**Crystals that contain ruthenium compared by mean nearest-neighbour distance and density**

We calculated the mean nearest-neighbour distance and density of 8 crystals that contain ruthenium. The method was r2SCAN+rVV10, and the runs were done in VASP.

\begin{tabular}{lrrr}
\hline
crystal & structure & mean nearest-neighbour distance (Å) & density (g/cm³) \\
\hline
NiRu & P4/mmm & 2.5678 & 11.072 \\
Ru4Si3Pb & R3 & 2.4434 & 9.933 \\
IrRu & WC type & 2.6709 & 17.614 \\
RuSe2 & P6\_3/mmc & 2.4919 & 7.010 \\
Sr2RuO4 & I4/mmm & 2.1129 & 5.968 \\
Al2Ru3 & P-6m2 & 2.4085 & 7.737 \\
RuGe & CsCl type & 2.6050 & 10.597 \\
NiPtRuSi6 & P3m1 & 2.3771 & 6.625 \\
\hline
\end{tabular}

The mean nearest-neighbour distance and the density tend to move together. A larger mean nearest-neighbour distance usually comes with a higher density. There can be exceptions. RuSe2 and Ru4Si3Pb break the pattern. The mean nearest-neighbour distance of RuSe2 is larger: 2.4919 Å against 2.4434 Å. But its density is lower: 7.010 g/cm³ against 9.933 g/cm³. In the table, IrRu has the highest density. That value is 17.614 g/cm³. At the other end sits Sr2RuO4, with 5.968 g/cm³.